This brief covers 10 crystals of space group Cm. Their shear modulus and minimum optical phonon frequency, as listed in the table, were calculated with PBE in GPAW.

```
crystal      shear modulus (GPa)  min. optical phonon at Γ (cm⁻¹)
GaInS3                        14                               60
MgZnCd2Te4                    15                               34
CuAu2TeS3I                     7                               15
SiGe2C3                      135                              168
Y2ScInN4                      94                              102
SiGe                          55                               89
MgZn2CdTe4                    17                               36
GeSnS2                        22                               75
Cs2Rb2Se3S3                    6                               30
SiGe3Sn2                      35                               59
```

- A higher shear modulus is, for the most part, accompanied by a higher minimum optical phonon frequency.
- The tendency does not hold for MgZn2CdTe4 compared with GaInS3. Although the shear modulus of MgZn2CdTe4 is higher, 17 GPa as opposed to 14 GPa, its minimum optical phonon frequency of 36 cm⁻¹ is lower than the 60 cm⁻¹ of GaInS3.
- Of the crystals listed, 3 contain silicon. Their mean minimum optical phonon frequency is 105 cm⁻¹, while that of the others is 50 cm⁻¹.
- Among the crystals listed, SiGe2C3 has the highest minimum optical phonon frequency (168 cm⁻¹) and CuAu2TeS3I the lowest (15 cm⁻¹).